In GPAW 26.7.0, with PBEsol, the formation energy and density of states near the Fermi level were calculated for 10 crystals that contain silicon, and the table reports the results. Mean atomic masses in the table follow directly from the formulas and are not results of the calculations.

```
crystal            formation energy (eV/atom)  mean atomic mass (u)  DOS within 0.2 eV of the Fermi level (states/eV per atom)
NiPd2RuSi2 (P3m1)                     -0.4490                 71.46                                                      0.508
NbVWSi6 (Fmm2)                        -0.5000                 55.13                                                      0.321
K6SiTe (Pmmm)                         -0.1854                 48.78                                                      0.505
Si2Pb (P3m1)                           0.3622                 87.79                                                      0.108
ZrHfNi4Si4 (Cmmm)                     -0.8597                 61.68                                                      0.537
WSiSe5 (I4mm)                          0.3403                 86.68                                                      0.400
SiGe4Pb3 (P-43m)                       0.2457                117.53                                                      0.127
Si5GeSn2 (P3m1)                        0.1266                 56.31                                                      0.211
LiSi (Fd-3m)                           0.0403                 17.51                                                      0.412
Ni4SiGe (C2/m)                        -0.3044                 55.91                                                      0.387
```

The highest formation energy in the table belongs to Si2Pb (0.3622 eV/atom), the lowest to ZrHfNi4Si4 (-0.8597 eV/atom). Where the density of states near the Fermi level is higher, the formation energy is usually lower. With a density of states near the Fermi level of 0.505 states/eV per atom, K6SiTe exceeds NbVWSi6 (0.321 states/eV per atom) in this respect, yet the formation energy of K6SiTe, -0.1854 eV/atom, is higher than that of NbVWSi6, -0.5000 eV/atom. On average, the formation energy is -0.5377 eV/atom for the 3 crystals that contain nickel and 0.0614 eV/atom for the rest.